Calculations with SevenNet-l3i5 in SevenNet gave the formation energy and mean nearest-neighbour distance shown here for 16 crystals that contain arsenic.

| crystal | structure | formation energy (eV/atom) | mean nearest-neighbour distance (Å) |
|---|---|---|---|
| In3SbAs2 | Imm2 | -0.1919 | 2.72 |
| Ga3SbAs2 | Imm2 | -0.2628 | 2.52 |
| Ga2SbAs | R3m | -0.2195 | 2.53 |
| Ga5As3P2 | R3m | -0.3717 | 2.42 |
| Mg6BiSbAs2 | Aem2 | -0.4089 | 2.74 |
| BiSbAsPO8 | Pm | -1.5840 | 1.72 |
| AlGaIn2As4 | Cm | -0.3261 | 2.54 |
| Sc2GaAs2P | P-6m2 | -0.5940 | 2.50 |
| CsRbFe4As4 | Cmmm | -0.3155 | 2.59 |
| TaPb2AsO6 | Fm-3m | -1.5889 | 2.20 |
| Ga5Sb2As2P | Imm2 | -0.2559 | 2.47 |
| SrPd2AsP | P4mm | -0.7943 | 2.61 |
| BaCa2As2 | Cmc2_1 | -1.1577 | 3.02 |
| Al3GaSb3As | R3m | -0.2217 | 2.62 |
| Hg3AsP | P-6m2 | 0.2282 | 2.63 |
| Cd4SiGe3As4P4 | P1 | -0.1246 | 2.42 |

In this set, the mean nearest-neighbour distance shows no clear dependence on the formation energy.